This table holds the density and mean nearest-neighbour distance for 11 crystals of space group P3m1. None of it is measured: the numbers were computed with PBEsol, using SIESTA. Unlike the other columns, the mean atomic mass is simply worked out from the formula.

| crystal | density (g/cm³) | mean atomic mass (u) | mean nearest-neighbour distance (Å) |
|---|---|---|---|
| Sr4Li4Al3Sn | 2.9 | 48.2 | 3.072 |
| Ga2InBi2P | 6.5 | 117.2 | 2.613 |
| Hg4TeS3 | 7.7 | 128.3 | 2.590 |
| Ga2InSbAs2 | 5.4 | 87.6 | 2.549 |
| Zr3HfAlInN2 | 7.8 | 77.7 | 2.439 |
| AlBSb2 | 5.0 | 70.3 | 2.397 |
| MgCd3O4 | 5.8 | 53.2 | 2.114 |
| Al3AsN2 | 3.7 | 30.6 | 1.995 |
| GaInB2N4 | 5.7 | 32.8 | 1.709 |
| ScBN2 | 3.5 | 20.9 | 1.695 |
| SiC5 | 3.3 | 14.7 | 1.598 |

The largest mean nearest-neighbour distance belongs to Sr4Li4Al3Sn, with 3.072 Å, and the smallest mean nearest-neighbour distance to SiC5, with 1.598 Å. Where the mean atomic mass is higher, the mean nearest-neighbour distance is usually larger too. For Ga2InSbAs2 and Sr4Li4Al3Sn the rule breaks down. The mean atomic mass is 87.6 u for Ga2InSbAs2 and 48.2 u for Sr4Li4Al3Sn, while the mean nearest-neighbour distance is 2.549 Å for Ga2InSbAs2 and 3.072 Å for Sr4Li4Al3Sn, so the mean nearest-neighbour distance of Ga2InSbAs2 is smaller.